For 8 elemental crystals, the table gives the product of resistivity and mean free path, density and Drude plasma energy calculated with LDA in VASP.

```
crystal  structure  resistivity × mean free path (×10⁻¹⁶ Ω m²)  density (g/cm³)  Drude plasma energy (eV)
Ti             hcp                                       10.88              4.9                     4.064
Ti             bcc                                        4.50              5.0                     6.430
In             hcp                                        6.94              7.7                    10.393
Cr             bcc                                        5.33              8.0                     7.740
Fe             bcc                                        4.44              8.9                     7.480
Mo             bcc                                        5.64             10.5                     9.086
Ta             bcc                                        4.00             17.4                     9.411
Ir             hcp                                        3.83             22.7                     9.462
```

In most cases, the crystals whose density is higher have a smaller product of resistivity and mean free path. One exception is Mo: its density is higher than that of Ti (bcc) (10.5 g/cm³ against 5.0 g/cm³), yet its product of resistivity and mean free path is larger (5.64 ×10⁻¹⁶ Ω m² against 4.50 ×10⁻¹⁶ Ω m²). Density ranges from 4.9 g/cm³ for Ti (hcp) to 22.7 g/cm³ for Ir.